For 8 crystals of space group I4_1/a that contain oxygen, the effective electron mass, lattice parameter c and volume per atom were calculated with PBE in GPAW 26.7.0. The values are collected in the following table. Densities calculated with PBE usually come out slightly low, because the volumes are slightly larger than measured.

```json
[
  {"crystal": "ZrHfO4", "electron mass (mₑ)": 0.8, "c (Å)": 10.4899, "volume per atom (Å³)": 11.4},
  {"crystal": "NaReO4", "electron mass (mₑ)": 3.0, "c (Å)": 11.8073, "volume per atom (Å³)": 14.9},
  {"crystal": "SrMoO4", "electron mass (mₑ)": 2.2, "c (Å)": 12.2065, "volume per atom (Å³)": 15.2},
  {"crystal": "AgReO4", "electron mass (mₑ)": 1.0, "c (Å)": 11.5668, "volume per atom (Å³)": 15.0},
  {"crystal": "ZrGeO4", "electron mass (mₑ)": 0.8, "c (Å)": 10.6761, "volume per atom (Å³)": 10.7},
  {"crystal": "RbReO4", "electron mass (mₑ)": 2.5, "c (Å)": 13.4895, "volume per atom (Å³)": 20.2},
  {"crystal": "SrWO4", "electron mass (mₑ)": 2.6, "c (Å)": 12.1344, "volume per atom (Å³)": 15.2},
  {"crystal": "BaTeO4", "electron mass (mₑ)": 0.5, "c (Å)": 12.8498, "volume per atom (Å³)": 17.7}
]
```

The lattice parameter c ranges from 10.4899 Å for ZrHfO4 to 13.4895 Å for RbReO4. The table shows a tendency for the volume per atom to be larger in crystals whose lattice parameter c is larger. One counterexample is NaReO4, whose lattice parameter c of 11.8073 Å is larger than that of AgReO4 (11.5668 Å). Its volume per atom of 14.9 Å³ is nevertheless smaller than the 15.0 Å³ found for AgReO4.